### Calculated density and lattice parameter a: crystals of space group P-31m

The table below lists the density and lattice parameter a of 12 crystals of space group P-31m, calculated with PET-MAD-S 1.6+D3(BJ) in UPET. Keep in mind that the mean atomic mass is given by the formula. It is not an output of the calculations.

| crystal | density (g/cm³) | a (Å) | mean atomic mass (u) |
|---|---|---|---|
| CaLiAlF6 | 3.0 | 5.039 | 20.89 |
| Li2ZrF6 | 3.7 | 4.913 | 24.34 |
| MgSn2Br6 | 4.4 | 7.130 | 82.35 |
| Zr2PtS6 | 4.8 | 6.240 | 63.32 |
| MgPb2Br6 | 5.3 | 7.246 | 102.01 |
| SrRu2O6 | 5.3 | 5.256 | 42.86 |
| BiI3 | 5.8 | 7.521 | 147.42 |
| CdAs2O6 | 6.0 | 4.833 | 39.81 |
| Pt2SnS6 | 6.4 | 6.221 | 77.91 |
| GeBiTe3 | 6.6 | 7.268 | 132.88 |
| ZrHf2Se6 | 6.8 | 6.505 | 102.45 |
| SrBi2O6 | 7.0 | 5.551 | 66.84 |

On the whole, the mean atomic mass rises with the lattice parameter a: where the lattice parameter a is larger, the mean atomic mass is mostly higher too. One exception is CaLiAlF6, whose lattice parameter a of 5.039 Å is larger than the 4.833 Å of CdAs2O6, whilst its mean atomic mass, 20.89 u, is lower than 39.81 u.